Each of the 10 crystals of two elements in the table was calculated with SevenNet-l3i5 in SevenNet, and the rows give the resulting elastic constant C13, Young's modulus and elastic constant C12.

```
crystal  structure  C13 (GPa)  Young's modulus (GPa)  C12 (GPa)
MnB2        P6/mmm        167                  165.9        299
NiAg          R-3m         81                  118.3        117
InN       wurtzite         83                  133.7         99
Ge3Pb         P3m1         42                   37.5         38
CuO       P4_2/mmc        119                   63.5         70
Ge3Sb4        P31c         17                   17.5         20
Ta8C5         R-3m        184                  229.1        164
Hf5Se4        I4/m         62                   92.1         66
Th2Al       I4/mcm         56                   59.6         74
Ga4C          R-3m         38                   30.0         43
```

- The Young's modulus spans from 17.5 GPa for Ge3Sb4 to 229.1 GPa for Ta8C5.
- Crystals with a higher Young's modulus tend to have a higher elastic constant C13 as well.
- NiAg and CuO go against this tendency: NiAg has the higher Young's modulus (118.3 GPa against 63.5 GPa), yet its elastic constant C13 is lower, 81 GPa against 119 GPa.